Table of calculated band gap and lattice parameter a: crystals with the cubic perovskite structure

For 6 crystals with the cubic perovskite structure, the band gap and lattice parameter a were calculated with mBEEF, using VASP 6.6.1. The results are given in the table below. No calculation was needed for the mean atomic mass, since it follows from the formula.

| crystal | mean atomic mass (u) | band gap (eV) | a (Å) |
|---|---|---|---|
| BaTaO3 | 73.26 | 0.000 | 4.089 |
| BaNbO3 | 55.65 | 0.000 | 4.098 |
| GdGaO3 | 54.99 | 2.287 | 3.819 |
| KTaO3 | 53.61 | 2.513 | 3.992 |
| LaGaO3 | 51.33 | 4.058 | 3.873 |
| BaScO3 | 46.06 | 0.000 | 4.209 |

The 3 crystals that contain barium have a mean band gap of 0.000 eV. For the others, the mean is 2.953 eV. In most cases, a larger lattice parameter a goes together with a smaller band gap. One exception: KTaO3 has a larger lattice parameter a than GdGaO3 (3.992 Å against 3.819 Å), while the band gap of KTaO3 is larger (2.513 eV against 2.287 eV).